Density and mean nearest-neighbour distance of crystals that contain nickel

UPET calculations with PET-OMat-S give the density and mean nearest-neighbour distance of the 11 crystals that contain nickel listed here.

| crystal | structure | density (g/cm³) | mean nearest-neighbour distance (Å) |
|---|---|---|---|
| Ni3Au3Sn2 | R-3m | 12.5 | 2.62 |
| NiGe | CsCl type | 8.3 | 2.57 |
| MnGaNi2 | Heusler | 8.3 | 2.51 |
| Ni3IrSi4 | Cc | 7.8 | 2.31 |
| MgNi2RhC | P4/mmm | 7.2 | 2.10 |
| KNi2Se2 | I4/mmm | 5.1 | 2.59 |
| CoNiMoSi6 | Imm2 | 5.0 | 2.36 |
| LiScNi2O4 | P4/mmm | 4.7 | 2.00 |
| Ti2MnNiO6 | R3 | 4.7 | 1.93 |
| CaNi4O8 | R-3m | 4.2 | 1.93 |
| Li2NiO2 | Immm | 3.6 | 1.94 |

Where the density is higher, the mean nearest-neighbour distance is usually larger too. MnGaNi2 and KNi2Se2 run against this trend. The density of MnGaNi2 is higher (8.3 g/cm³ against 5.1 g/cm³), but its mean nearest-neighbour distance is smaller (2.51 Å against 2.59 Å). Likewise, the higher density of MgNi2RhC relative to CoNiMoSi6 (7.2 g/cm³ vs. 5.0 g/cm³) coincides with a smaller mean nearest-neighbour distance (2.10 Å vs. 2.36 Å).